For each of 15 crystals of two elements, the mean nearest-neighbour distance and shear modulus were calculated with SevenNet-l3i5 in SevenNet and entered in the table below.

\begin{tabular}{lrrr}
\hline
crystal & structure & mean nearest-neighbour distance (Å) & shear modulus (GPa) \\
\hline
HfO2 & fluorite & 2.198 & 111 \\
ZrO2 & Pca2\_1 & 2.102 & 90 \\
CoRh & Imma & 2.577 & 86 \\
Co5Rh & C2/m & 2.454 & 82 \\
Co2Si & antifluorite & 2.273 & 71 \\
Ni7Au & P4/mmm & 2.489 & 65 \\
Cr3Si & Fm-3m & 2.472 & 55 \\
WMo3 & P2/m & 2.736 & 54 \\
Ni3Pd & Pmmn & 2.501 & 53 \\
MgS & rock salt & 2.614 & 43 \\
PtSi & Pnma & 2.465 & 31 \\
Al4Co & R-3m & 2.578 & 27 \\
SrAl2 & cubic Laves & 3.098 & 22 \\
Au2Se3 & Fdd2 & 2.530 & 9 \\
PtPb2 & P31m & 2.850 & 8 \\
\hline
\end{tabular}

SrAl2 shows the largest mean nearest-neighbour distance in the table (3.098 Å), ZrO2 the smallest (2.102 Å). Sorting the table by shear modulus shows the mean nearest-neighbour distance decreasing for the most part. The tendency fails for CoRh relative to PtSi: the shear modulus is higher for CoRh (86 GPa, as against 31 GPa), whereas the mean nearest-neighbour distance is larger (2.577 Å, as against 2.465 Å).